The following table collects change in volume per atom and distance to the site's neighbours for 14 gallium-doped crystals that contain germanium. These are calculated values, obtained with PBE using VASP.

<table>
<tr><th>crystal</th><th>crystal structure</th><th>defect</th><th>change in volume (%)</th><th>mean distance to neighbours (Å)</th></tr>
<tr><td>TiGeSn2Se8</td><td>P-4</td><td>Ga-doped, cell of 24 atoms</td><td>−3.62</td><td>2.447</td></tr>
<tr><td>SiGe3Sn2</td><td>P3m1</td><td>Ga-doped, cell of 24 atoms</td><td>−2.15</td><td>2.528</td></tr>
<tr><td>Ti4Si3Ge</td><td>Fmmm</td><td>Ga-doped, cell of 32 atoms</td><td>−0.12</td><td>2.764</td></tr>
<tr><td>Ge</td><td>diamond</td><td>Ga-doped, cell of 32 atoms</td><td>−0.09</td><td>2.471</td></tr>
<tr><td>Pt2Ge</td><td>P-62m</td><td>Ga-doped, cell of 27 atoms</td><td>−0.05</td><td>2.614</td></tr>
<tr><td>Ta5Ge3</td><td>I4/mcm</td><td>Ga-doped, cell of 32 atoms</td><td>0.02</td><td>2.664</td></tr>
<tr><td>Si3Ge</td><td>R3m</td><td>Ga-doped, cell of 28 atoms</td><td>0.13</td><td>2.407</td></tr>
<tr><td>Si3GeSnC3</td><td>P3m1</td><td>Ga-doped, cell of 32 atoms</td><td>0.21</td><td>1.941</td></tr>
<tr><td>SiGe</td><td>P3m1</td><td>Ga-doped, cell of 32 atoms</td><td>0.57</td><td>2.436</td></tr>
<tr><td>Si3Ge3N8</td><td>Cc</td><td>Ga-doped, cell of 28 atoms</td><td>0.82</td><td>1.896</td></tr>
<tr><td>HfGeO4</td><td>P6_3mc</td><td>Ga-doped, cell of 36 atoms</td><td>1.28</td><td>1.836</td></tr>
<tr><td>Si3GeO8</td><td>P1</td><td>Ga-doped, cell of 24 atoms</td><td>2.33</td><td>1.839</td></tr>
<tr><td>GeO2</td><td>C2</td><td>Ga-doped, cell of 24 atoms</td><td>2.75</td><td>1.838</td></tr>
<tr><td>GeC</td><td>zinc blende</td><td>Ga-doped, cell of 32 atoms</td><td>4.84</td><td>2.267</td></tr>
</table>

The distance to the site's neighbours of Ga-doped Ti4Si3Ge, 2.764 Å, is the largest in the table, while that of Ga-doped HfGeO4, 1.836 Å, is the smallest. The change in volume per atom and the distance to the site's neighbours tend to move in opposite directions: where the change in volume per atom is larger, the distance to the site's neighbours is mostly smaller. We should not read too much into this tendency. For Ga-doped Ta5Ge3 the change in volume per atom is 0.02 % and for Ga-doped TiGeSn2Se8 it is −3.62 %, so Ga-doped Ta5Ge3 has the larger change in volume per atom. Its distance to the site's neighbours, however, is larger, at 2.664 Å against 2.447 Å.